**Tellurium-doped crystals and their calculated substitution energy and gap between filled and empty levels**

The substitution energy and gap between filled and empty levels given here for 10 tellurium-doped crystals were obtained by calculation, with PBE as the method and CP2K 2026.2 as the code.

| crystal | crystal structure | defect | substitution energy (eV) | gap between filled and empty levels (eV) |
|---|---|---|---|---|
| Li3BrCl2 | P3m1 | Te-doped, cell of 48 atoms | 3.13 | 0.000 |
| Li4Br3Cl | Pm-3m | Te-doped, cell of 32 atoms | 3.13 | 0.472 |
| Na3BrO | Pm-3m | Te-doped, cell of 40 atoms | 2.41 | 0.000 |
| GaP | zinc blende | Te-doped, cell of 32 atoms | 1.38 | 0.000 |
| Zn2SeS | P-4m2 | Te-doped, cell of 32 atoms | 0.94 | 1.325 |
| MgH2SeO5 | C2/c | Te-doped, cell of 36 atoms | 0.62 | 2.587 |
| Al4SbAs3 | Pmm2 | Te-doped, cell of 32 atoms | 0.50 | 0.000 |
| GeSe | – | Te-doped, sheet, cell of 36 atoms | 0.41 | 1.125 |
| NbCu3Se4 | P-43m | Te-doped, cell of 32 atoms | 0.33 | 1.302 |
| La4BiSb3 | Pm-3m | Te-doped, cell of 32 atoms | -1.34 | 0.000 |

Averaged over the 4 crystals that contain selenium, the gap between filled and empty levels is 1.585 eV. For the rest of the table the mean is 0.079 eV. No clear connection between the gap between filled and empty levels and the substitution energy can be seen in these results.